This table holds calculated net spin moment per atom and density of states near the Fermi level for 15 films that contain cobalt. The calculations used r2SCAN as implemented in the unnamed code. The structures used here were first relaxed with PBE.

```
crystal,crystal structure,film,net moment per atom (μB),DOS within 0.2 eV of the Fermi level (states/eV per atom)
CoSi(110),CsCl type,5.9 Å,0.34,0.43
Al2CoNi(110),–,"10 Å, Al at the surface",0.17,0.44
Fe3Co2(0001),R-3m,8.2 Å,2.46,0.63
Mn2CoSi(110),F-43m,7.9 Å,2.03,0.66
ScTaFeCo(110),P4mm,8.7 Å,0.33,0.66
FeCoPd2(110),Pmmm,8.8 Å,1.49,0.70
Fe2Co5(100),C2/m,11.8 Å,2.15,0.72
Co3Ge2(11-20),P-6m2,7.9 Å,0.80,0.72
Co3W(0001),P6_3/mmc,8.2 Å,0.49,0.85
Co5Ni2(0001),–,"14 Å, Ni at the surface",1.54,0.86
FeCo(11-20),R-3m,8.9 Å,2.37,0.90
Co2Pt3Ir(11-20),–,"8 Å, Ir at the surface",0.97,0.93
Co2Ni(110),–,"8 Å, Ni at the surface",1.50,0.99
CoPt(110),P4/mmm,7.6 Å,1.25,1.02
Co2Ir(110),–,"8 Å, Ir at the surface",1.47,1.05
```

For Fe3Co2(0001) the net spin moment per atom is 2.46 μB, the largest net spin moment per atom listed. For Al2CoNi(110) it is 0.17 μB, the smallest net spin moment per atom listed. Sorting by the density of states near the Fermi level gives no recognizable order in the net spin moment per atom.

Mean net spin moment per atom: 1.76 μB for the 5 crystals that contain iron, 1.06 μB for the rest. Although Co3W(0001) and Co5Ni2(0001) are close in density of states near the Fermi level (0.85 states/eV per atom and 0.86 states/eV per atom), the net spin moment per atom of Co3W(0001) is 0.49 μB and that of Co5Ni2(0001) is 1.54 μB.